### Table of maximum shift of a host atom and defect formation energy for rubidium vacancies

My calculations with PBEsol in the unnamed code gave the maximum shift of a host atom and defect formation energy of the 8 rubidium vacancies shown in the table.

| crystal | crystal structure | defect | max. shift of a host atom (Å) | defect formation energy (eV) |
|---|---|---|---|---|
| Rb2AgPdF6 | I4/mmm | Rb vacancy, cell of 29 atoms | 0.1 | 3.75 |
| RbBF4 | Cmcm | Rb vacancy, cell of 35 atoms | 0.2 | 7.58 |
| CsRb3H4 | Pm-3m | Rb vacancy, cell of 31 atoms | 0.3 | 2.65 |
| RbLaS2 | R-3m | Rb vacancy, cell of 27 atoms | 0.1 | 3.67 |
| Rb3KH2F2 | I4/mmm | Rb vacancy (next to 4 F and 2 H), cell of 31 atoms | 0.2 | 3.20 |
| Rb3Cr2Cl9 | P6_3/mmc | Rb vacancy (12-fold site), cell of 27 atoms | 0.2 | 4.34 |
| Rb3As5O9 | P31m | Rb vacancy, cell of 33 atoms | 0.4 | 4.14 |
| Rb2WCl6 | Fm-3m | Rb vacancy, cell of 35 atoms | 0.0 | 2.76 |

At the top of the range for defect formation energy is the Rb vacancy in RbBF4 with 7.58 eV, and at the bottom is the Rb vacancy in CsRb3H4 with 2.65 eV. Comparing the defect formation energy with the maximum shift of a host atom, I did not see a consistent pattern in these crystals. If I only take the 3 crystals that contain fluorine, the mean defect formation energy is 4.84 eV. The other crystals give a mean of 3.51 eV. I treated the defects as neutral, and the defect energies are given for exchange of atoms with the pure elements.